Comparison of crystals that contain oxygen by net spin moments per atom

Below are the net spin moments per atom of 10 crystals that contain oxygen, obtained from r2SCAN calculations in VASP. The calculations rest on structures relaxed earlier with PBE+U. The mean atomic mass requires no calculation, since the formula alone fixes it.

| crystal | structure | mean atomic mass (u) | net moment per atom (μB) |
|---|---|---|---|
| Cs2FeAs2O7 | Cc | 48.63 | 0.00 |
| Mn4Cu3BiO12 | Im-3 | 40.57 | 0.80 |
| Fe2Te3O8 | C2/c | 47.88 | 0.00 |
| Sr4V2O9 | P6_3/m | 39.76 | 0.00 |
| CoNi3Bi4O12 | P-1 | 63.15 | 0.05 |
| Ca3FeNiO6 | R-3c | 30.07 | 0.36 |
| KV4Ni3O12 | R-3 | 30.55 | 0.15 |
| SrCa3Cr4O12 | Pm | 30.39 | 0.00 |
| LuV4Co3O12 | C2/m | 37.38 | 0.11 |
| Ba2FeReO6 | I4/mmm | 61.27 | 0.30 |

Ca3FeNiO6 and SrCa3Cr4O12 are almost alike in mean atomic mass, at 30.07 u and 30.39 u, while their values of net spin moment per atom, 0.36 μB and 0.00 μB, are well apart. Across the table, the net spin moment per atom varies without evident dependence on the mean atomic mass.